Listed below are the density of states near the Fermi level, density and mean nearest-neighbour distance of 13 crystals of space group C222, as obtained from calculations at the PBEsol level with SIESTA 5.4.2.

| crystal | DOS within 0.2 eV of the Fermi level (states/eV per atom) | density (g/cm³) | mean nearest-neighbour distance (Å) |
|---|---|---|---|
| AuBi8Sb | 0.56 | 10.58 | 3.0412 |
| In2SbAs | 0.40 | 7.06 | 2.8919 |
| In8CdAu | 0.45 | 8.04 | 2.8657 |
| CuAuSn8 | 0.42 | 8.19 | 2.7973 |
| In8CdPt | 0.44 | 8.20 | 2.7905 |
| In8CdPd | 0.44 | 7.62 | 2.7850 |
| Ti2NbAl6 | 1.10 | 3.90 | 2.7154 |
| In8CdFe | 0.56 | 7.42 | 2.7152 |
| Ti2TaAl6 | 1.11 | 4.89 | 2.7134 |
| In8CdNi | 0.44 | 7.55 | 2.6915 |
| Ti2Al6Mo | 0.95 | 4.07 | 2.6610 |
| InBSb2 | 0.46 | 6.85 | 2.5893 |
| Mg3Cu5 | 0.30 | 5.93 | 2.5808 |

The mean nearest-neighbour distance ranges from 2.5808 Å for Mg3Cu5 to 3.0412 Å for AuBi8Sb. In the majority of cases, the crystals of larger mean nearest-neighbour distance are also those of higher density. One departure from the trend concerns Ti2NbAl6 and InBSb2. With 2.7154 Å against 2.5893 Å, Ti2NbAl6 has the larger mean nearest-neighbour distance, but its density (3.90 g/cm³) is lower than that of InBSb2 (6.85 g/cm³). With mean nearest-neighbour distance values of 2.7154 Å and 2.7152 Å, Ti2NbAl6 and In8CdFe are almost indistinguishable in this respect, whereas their density values, 3.90 g/cm³ and 7.42 g/cm³, are clearly distinct.